Table: effective electron mass, minimum direct gap and mean nearest-neighbour distance of crystals that contain zirconium

Below are effective electron mass, minimum direct gap and mean nearest-neighbour distance of 13 crystals that contain zirconium. All values come from PBE calculations run in the unnamed plane-wave code.

```json
[
  {"crystal": "Ba2ZrPbO6", "structure": "P4/mmm", "electron mass (mₑ)": 0.183, "minimum direct gap (eV)": 0.6, "mean nearest-neighbour distance (Å)": 2.296},
  {"crystal": "Zr3TiS8", "structure": "Amm2", "electron mass (mₑ)": 0.206, "minimum direct gap (eV)": 0.5, "mean nearest-neighbour distance (Å)": 2.515},
  {"crystal": "Ca2ZrHfO6", "structure": "I4/m", "electron mass (mₑ)": 0.862, "minimum direct gap (eV)": 3.9, "mean nearest-neighbour distance (Å)": 2.161},
  {"crystal": "Zr3HfSe8", "structure": "I-42m", "electron mass (mₑ)": 0.209, "minimum direct gap (eV)": 0.7, "mean nearest-neighbour distance (Å)": 2.656},
  {"crystal": "Ba4Zr5PbO15", "structure": "Cmmm", "electron mass (mₑ)": 0.553, "minimum direct gap (eV)": 3.4, "mean nearest-neighbour distance (Å)": 2.281},
  {"crystal": "ZrHfPb2O6", "structure": "Fm-3m", "electron mass (mₑ)": 0.278, "minimum direct gap (eV)": 2.4, "mean nearest-neighbour distance (Å)": 2.258},
  {"crystal": "Ba2ZrHfO6", "structure": "P4/mmm", "electron mass (mₑ)": 0.527, "minimum direct gap (eV)": 3.5, "mean nearest-neighbour distance (Å)": 2.280},
  {"crystal": "Ba3Zr2S7", "structure": "I4/mmm", "electron mass (mₑ)": 0.261, "minimum direct gap (eV)": 0.8, "mean nearest-neighbour distance (Å)": 2.704},
  {"crystal": "Zr2HfSiO8", "structure": "Amm2", "electron mass (mₑ)": 0.766, "minimum direct gap (eV)": 3.6, "mean nearest-neighbour distance (Å)": 1.922},
  {"crystal": "ZrSn3S8", "structure": "R-3m", "electron mass (mₑ)": 0.478, "minimum direct gap (eV)": 0.7, "mean nearest-neighbour distance (Å)": 2.600},
  {"crystal": "NaZr2HO5", "structure": "Cm", "electron mass (mₑ)": 1.429, "minimum direct gap (eV)": 3.3, "mean nearest-neighbour distance (Å)": 1.828},
  {"crystal": "Zr2GeO6", "structure": "P-3m1", "electron mass (mₑ)": 1.122, "minimum direct gap (eV)": 2.3, "mean nearest-neighbour distance (Å)": 2.121},
  {"crystal": "ZrHfO4", "structure": "Pc", "electron mass (mₑ)": 1.629, "minimum direct gap (eV)": 3.9, "mean nearest-neighbour distance (Å)": 2.090}
]
```

Ba3Zr2S7 has the largest mean nearest-neighbour distance (2.704 Å), NaZr2HO5 the smallest (1.828 Å). Where the effective electron mass is larger, the mean nearest-neighbour distance is smaller in most cases. Ba3Zr2S7 and Ba2ZrPbO6 run against this: Ba3Zr2S7 has the larger effective electron mass (0.261 mₑ against 0.183 mₑ), yet its mean nearest-neighbour distance is larger, 2.704 Å against 2.296 Å.